Mean nearest-neighbour distance and minimum direct gap of films with (001) faces that contain oxygen

This page collects the calculated mean nearest-neighbour distance and minimum direct gap of 12 films with (001) faces that contain oxygen, obtained with PBEsol in VASP 6.6.1.

```
crystal       crystal structure                    film  mean nearest-neighbour distance (Å)  minimum direct gap (eV)
NaClO4(001)                Cmcm                  10.7 Å                               1.6084                    5.925
BeO(001)               P4_2/mnm                   8.1 Å                               1.5777                    5.454
La2SO6(001)                C2/c                   4.0 Å                               1.8059                    4.181
SrCO3(001)                 Pnma                   4.2 Å                               1.5265                    3.861
SiO2(001)              P4_12_12                  10.6 Å                               1.5963                    3.713
HfTiO4(001)                C2/m                   6.5 Å                               1.8895                    3.396
CaMgO4(001)              P2_1/c                   7.7 Å                               1.7243                    3.140
TiO2(001)                rutile                   5.9 Å                               1.7925                    2.722
ZnO(001)              rock salt                  10.7 Å                               2.1242                    2.233
Hf3TiO8(001)               Immm                  10.1 Å                               1.9705                    1.667
LiInO2(001)            I4_1/amd                   7.0 Å                               2.1711                    1.496
SnO2(001)                     –  8 Å, Sn at the surface                               2.0088                    0.551
```

Where the minimum direct gap is larger, the mean nearest-neighbour distance is usually smaller. Not all crystals follow this. NaClO4(001) has a larger minimum direct gap than SrCO3(001) (5.925 eV against 3.861 eV) but a larger mean nearest-neighbour distance (1.6084 Å against 1.5265 Å).